**Computed values of maximum zone-centre phonon frequency without LO shift, volume per atom and minimum optical phonon frequency for crystals with the cubic Laves structure**

Calculated values of maximum zone-centre phonon frequency without LO shift, volume per atom and minimum optical phonon frequency are given below for 11 crystals with the cubic Laves structure. All were obtained with LDA using SIESTA 5.4.2.

| crystal | max. phonon at Γ, no LO shift (cm⁻¹) | volume per atom (Å³) | min. optical phonon at Γ (cm⁻¹) |
|---|---|---|---|
| SrRh2 | 248 | 18.04 | 98.43 |
| NaAg2 | 258 | 19.39 | 61.81 |
| ScAu2 | 268 | 18.49 | -49.16 |
| HfW2 | 283 | 17.51 | 132.14 |
| NaCu2 | 286 | 14.25 | 136.55 |
| ZnAu2 | 303 | 17.75 | -74.84 |
| MgCu2 | 344 | 13.31 | 124.71 |
| HfMo2 | 360 | 17.19 | 141.51 |
| ScNi2 | 364 | 12.65 | 112.91 |
| Cu2Ag | 370 | 12.85 | 87.08 |
| TiZn2 | 384 | 13.92 | 103.45 |

The largest volume per atom in the table is found for NaAg2 (19.39 Å³), the smallest for ScNi2 (12.65 Å³). The volume per atom is mostly smaller where the maximum zone-centre phonon frequency without LO shift is higher.

This tendency is not followed by TiZn2 and ScNi2. Although TiZn2 has the higher maximum zone-centre phonon frequency without LO shift (384 cm⁻¹ against 364 cm⁻¹), its volume per atom is larger (13.92 Å³ against 12.65 Å³). The mean volume per atom amounts to 13.47 Å³ among the 3 crystals that contain copper and to 16.87 Å³ among the rest. Although HfMo2 and ScNi2 have almost equal maximum zone-centre phonon frequencies without LO shift, 360 cm⁻¹ and 364 cm⁻¹, their volumes per atom are clearly different, at 17.19 Å³ and 12.65 Å³.

Where a phonon frequency is shown as negative, an imaginary frequency is meant. A structure with an imaginary frequency is not stable in the form in which it was calculated.